**Calculated degree of spin polarisation near the Fermi level, net spin moment per atom and density of states near the Fermi level of crystals that contain cobalt**

Calculated values of degree of spin polarisation near the Fermi level, net spin moment per atom and density of states near the Fermi level are reported here for 10 crystals that contain cobalt. All calculations used PBEsol as implemented in VASP 6.6.1.

```
crystal,structure,degree of spin polarisation (%),net moment per atom (μB),DOS within 0.2 eV of the Fermi level (states/eV per atom)
Fe4Co3Pt,Im-3m,72.2,2.1,1.1
Fe3CoNiPt,Pm,45.2,1.8,0.8
Co8NiMo,P3m1,48.0,1.2,1.0
Co2NiRh,Pmm2,34.3,1.2,1.0
CoRh,P2/m,9.9,1.0,1.5
Co2Pd5Pt,Pm,55.2,0.7,1.1
CoCuPt2,P2/m,66.8,0.6,1.2
CeCoRu,Imma,30.6,0.2,1.5
TiCoNiIr,Pmmm,2.1,0.2,0.9
ScZrMnCo,P4mm,56.3,0.1,0.8
```

Degree of spin polarisation near the Fermi level and density of states near the Fermi level show no consistent connection in these data. The degree of spin polarisation near the Fermi level of Co2Pd5Pt (55.2 %) is close to that of ScZrMnCo (56.3 %), while their densities of states near the Fermi level are 1.1 states/eV per atom and 0.8 states/eV per atom. Averaged over the 4 entries that contain nickel, the density of states near the Fermi level is 0.9 states/eV per atom, compared with 1.2 states/eV per atom for the rest.